# Distance to the site's neighbours and change in volume per atom of point defects in crystals that contain silicon

For 9 point defects in crystals that contain silicon, the table gives distance to the site's neighbours and change in volume per atom. The values come from PBEsol calculations that I run in the unnamed code.

```
crystal     crystal structure                      defect  mean distance to neighbours (Å)  change in volume (%)
NiRuSiGe                 P2_1                      25% Au                           2.7319                  2.97
Co3PdSi4                   R3  Ga-doped, cell of 32 atoms                           2.6420                  2.48
Ni3IrSi3Ge                 Pm                    16.7% Sb                           2.6231                  4.77
VCo4Ni3Si4                 Pm  Al-doped, cell of 24 atoms                           2.5897                  1.81
TiNiSi2                  Pmmm  Co-doped, cell of 32 atoms                           2.5841                  0.04
Ni2SiGe                P2_1/m                    12.5% Co                           2.5007                 -0.52
BaCuSi2P3              P2_1/m  Ag-doped, cell of 42 atoms                           2.4904                  0.91
Nb4SiC3              P6_3/mmc                    4.17% Hf                           2.2180                  0.49
SiC                       R3m                    12.5% Cu                           1.9601                  0.78
```

On the whole, the distance to the site's neighbours rises with the change in volume per atom: where the change in volume per atom is larger, the distance to the site's neighbours tends to be larger too. SiC with 12.5% Cu and Ni2SiGe with 12.5% Co go against this: SiC with 12.5% Cu has the larger change in volume per atom (0.78 % against -0.52 %), yet its distance to the site's neighbours is smaller, 1.9601 Å against 2.5007 Å. The mean distance to the site's neighbours is 2.6059 Å among the crystals that contain nickel (there are 5) and 2.3276 Å among the others.